Below are 8 crystals that contain vanadium with their Fermi velocity and density of states near the Fermi level, as calculated in VASP 6.6.1 with optB86b-vdW. All geometries were relaxed with PBE beforehand. Keep in mind that the mean atomic mass is worked out from the formula alone.

```
crystal  structure  mean Fermi velocity (×10⁵ m/s)  mean atomic mass (u)  DOS within 0.2 eV of the Fermi level (states/eV per atom)
VFeNiGe      F-43m                            1.78                    60                                                       1.13
TaVC2         R-3m                            4.75                    64                                                       0.42
VFeCoGe      F-43m                            1.85                    60                                                       0.52
VB2         P6/mmm                            4.80                    24                                                       0.42
VFeIrGe      F-43m                            1.88                    93                                                       0.81
VCoSi2      P4/mmm                            1.96                    42                                                       0.87
V2H           C2/m                            3.33                    34                                                       0.74
VGeSnC        Pmm2                            3.65                    64                                                       0.64
```

On the whole, the Fermi velocity and the density of states near the Fermi level move in opposite directions: a higher Fermi velocity tends to come with a lower density of states near the Fermi level. The trend breaks for VCoSi2 and VFeCoGe. VCoSi2 has a Fermi velocity of 1.96 ×10⁵ m/s and VFeCoGe one of 1.85 ×10⁵ m/s, yet the density of states near the Fermi level is 0.87 states/eV per atom for VCoSi2 and 0.52 states/eV per atom for VFeCoGe, so higher for VCoSi2. VFeCoGe and VFeIrGe are a good example that a similar Fermi velocity does not mean a similar density of states near the Fermi level: 1.85 ×10⁵ m/s and 1.88 ×10⁵ m/s, but 0.52 states/eV per atom and 0.81 states/eV per atom.